Listed below are the density and lattice parameter a of 9 crystals with the rock-salt structure, as calculated with PBEsol+D3 in GPAW. The mean atomic mass is not a result of the calculations. It follows directly from the chemical formula.

| crystal | density (g/cm³) | a (Å) | mean atomic mass (u) |
|---|---|---|---|
| BP | 3.560 | 4.272 | 20.89 |
| SiC | 4.061 | 4.033 | 20.05 |
| MgSe | 4.326 | 5.413 | 51.64 |
| BeSe | 5.140 | 4.845 | 43.99 |
| AgCl | 6.065 | 5.394 | 71.66 |
| InP | 6.098 | 5.415 | 72.90 |
| InSe | 6.731 | 5.761 | 96.90 |
| InAs | 7.158 | 5.605 | 94.87 |
| InN | 8.689 | 4.618 | 64.41 |

At the top end of the lattice parameter a range stands InSe with 5.761 Å. The bottom end is SiC with 4.033 Å. On the whole, mean atomic mass follows lattice parameter a: where the lattice parameter a is larger, the mean atomic mass tends to be higher. Not every pair follows this. MgSe has a larger lattice parameter a than AgCl, 5.413 Å against 5.394 Å, yet its mean atomic mass is lower: 51.64 u against 71.66 u. Along InN 4.618 Å, InP 5.415 Å, InAs 5.605 Å, where one element moves down its group of the periodic table, the lattice parameter a goes up at every step.